I computed band gap and density for 15 crystals of space group Cm with r2SCAN, using VASP. The results are in the table.

| crystal | band gap (eV) | density (g/cm³) |
|---|---|---|
| HfTa2NbC4 | 0.0 | 12.354 |
| Zr2Ta4WC7 | 0.0 | 12.094 |
| TaVN | 0.0 | 11.386 |
| Ta3NbAs2P2 | 0.0 | 10.591 |
| Zr2Hf4CS5 | 0.0 | 8.784 |
| ZrNb2Pb3O9 | 0.0 | 8.338 |
| Hg5Te3Se2 | 0.0 | 7.742 |
| GeSn3Pb3 | 0.0 | 6.908 |
| AlGa2In3Te6 | 0.0 | 6.314 |
| In3AsPN | 0.0 | 5.674 |
| Al4GaIn3N8 | 1.3 | 5.304 |
| Sc2AlInO6 | 4.2 | 4.694 |
| MgVSbO6 | 2.1 | 4.651 |
| GeC7 | 1.8 | 4.526 |
| YScB4N6 | 2.5 | 4.344 |

- The density and the band gap tend to move in opposite directions here.
- Sc2AlInO6 and GeC7 go against this. Sc2AlInO6 has the higher density (4.694 g/cm³ against 4.526 g/cm³), yet its band gap is larger: 4.2 eV against 1.8 eV.
- For Sc2AlInO6 and MgVSbO6 the density is almost equal (4.694 g/cm³, 4.651 g/cm³). Their band gaps differ clearly, 4.2 eV and 2.1 eV.